### Calculated defect formation energy, density of states near the Fermi level and outward shift of the neighbours for molybdenum vacancies

Let's start with the table. It has 11 molybdenum vacancies, and the defect formation energy, density of states near the Fermi level and outward shift of the neighbours for each come from calculations with PBEsol in the unnamed plane-wave code.

| crystal | crystal structure | defect | defect formation energy (eV) | DOS within 0.4 eV of the Fermi level (states/eV per atom) | mean outward shift of neighbours (Å) |
|---|---|---|---|---|---|
| Nb4WMo5 | P4/mmm | Mo vacancy (site 1 of 3), cell of 39 atoms | 3.1 | 0.67 | −0.021 |
| NbMo2 | CdI2 type | Mo vacancy, cell of 26 atoms | 3.7 | 0.71 | −0.026 |
| W2Mo | CdI2 type | Mo vacancy, cell of 26 atoms | 3.4 | 0.54 | −0.013 |
| Ta4WMo5 | P4/mmm | Mo vacancy (site 1 of 3), cell of 39 atoms | 3.5 | 0.65 | −0.021 |
| RuMo2N3 | Cmc2_1 | Mo vacancy (site 2 of 2), cell of 35 atoms | 1.0 | 0.54 | −0.018 |
| MoSiC2 | P3m1 | Mo vacancy (site 2 of 2), cell of 31 atoms | 3.7 | 0.42 | 0.008 |
| TiMo6 | C2/m | Mo vacancy (next to 8 Mo), cell of 27 atoms | 3.4 | 0.76 | −0.024 |
| Ru7Mo | Cmm2 | Mo vacancy, cell of 31 atoms | 3.2 | 0.89 | −0.025 |
| ZrMo2 | I4_1/amd | Mo vacancy, −0.8% biaxial strain in the (001) plane, cell of 23 atoms | 3.3 | 0.84 | −0.094 |
| V3Mo5 | Im-3m | Mo vacancy (next to 2 Mo and 6 V), cell of 31 atoms | 3.8 | 0.79 | −0.026 |
| W3Mo2N5 | Cm | Mo vacancy (site 1 of 2), cell of 29 atoms | −1.1 | 0.44 | 0.028 |

Among these crystals, the Mo vacancy in Ru7Mo has the highest density of states near the Fermi level, 0.89 states/eV per atom, while the Mo vacancy in MoSiC2 has the lowest, 0.42 states/eV per atom. If you sort by density of states near the Fermi level, the outward shift of the neighbours mostly goes down, so a higher density of states near the Fermi level tends to come with a smaller outward shift of the neighbours. Not every crystal fits, though. The Mo vacancy in Ru7Mo has a density of states near the Fermi level of 0.89 states/eV per atom against 0.71 states/eV per atom for the Mo vacancy in NbMo2, but its outward shift of the neighbours, at −0.025 Å, is larger than the −0.026 Å of the Mo vacancy in NbMo2. Here every defect is neutral, and the pure elements serve as the source and sink for the exchanged atoms.